Crystals of space group Cm that contain sulfur, formation energy, mean nearest-neighbour distance and density from calculation

For 8 crystals of space group Cm that contain sulfur, the formation energy, mean nearest-neighbour distance and density given below were calculated with PET-OMat-S using UPET.

| crystal | formation energy (eV/atom) | mean nearest-neighbour distance (Å) | density (g/cm³) |
|---|---|---|---|
| Zn4CdSe2S3 | −0.73 | 2.40 | 4.6 |
| Zn2TeS | −0.61 | 2.44 | 4.9 |
| MgCdS2 | −1.03 | 2.49 | 3.4 |
| Mg6Se5S | −1.28 | 2.54 | 3.0 |
| Ga4TeSe2S | −0.39 | 2.59 | 4.9 |
| Cd4TeSeS2 | −0.57 | 2.63 | 5.1 |
| Sn2Pb4Te4SeS | −0.40 | 3.03 | 7.1 |
| Pb7Te3Se3S | −0.48 | 3.05 | 7.8 |

Crystals with a higher density generally have a higher formation energy. Although the density of Pb7Te3Se3S is higher than that of Ga4TeSe2S (7.8 g/cm³ against 4.9 g/cm³), its formation energy is lower (−0.48 eV/atom against −0.39 eV/atom). Ga4TeSe2S has the highest formation energy in the table, at −0.39 eV/atom, and Mg6Se5S the lowest, at −1.28 eV/atom. The mean formation energy is −0.49 eV/atom for the 5 crystals that contain tellurium and −1.01 eV/atom for the remainder.